### Computed density, formation energy, net spin moment per atom and mean nearest-neighbour distance for crystals of space group Pnma

Calculated values of the density, formation energy, net spin moment per atom and mean nearest-neighbour distance are reported for 7 crystals of space group Pnma. GPAW was used throughout, with PBE as the method. It is generally found that PBE gives volumes slightly above the measured values and, correspondingly, densities slightly below them.

```
crystal	density (g/cm³)	formation energy (eV/atom)	net moment per atom (μB)	mean nearest-neighbour distance (Å)
MnAs	7.04	-0.2104	0.0	2.44
FeAs	7.97	-0.2085	0.0	2.34
MnP	5.91	-0.6274	0.7	2.27
FeP	6.27	-0.6074	0.0	2.24
MnCu2	8.01	0.1035	0.0	2.56
FeB	6.89	-0.3558	0.6	1.97
CoAs	8.24	-0.2748	0.1	2.31
```

On the whole, crystals with a higher formation energy are found to have a larger mean nearest-neighbour distance. Contrary to this tendency, FeB has a higher formation energy than MnP (−0.3558 eV/atom against −0.6274 eV/atom), while its mean nearest-neighbour distance is smaller (1.97 Å against 2.27 Å). The mean nearest-neighbour distance ranges from 1.97 Å for FeB to 2.56 Å for MnCu2.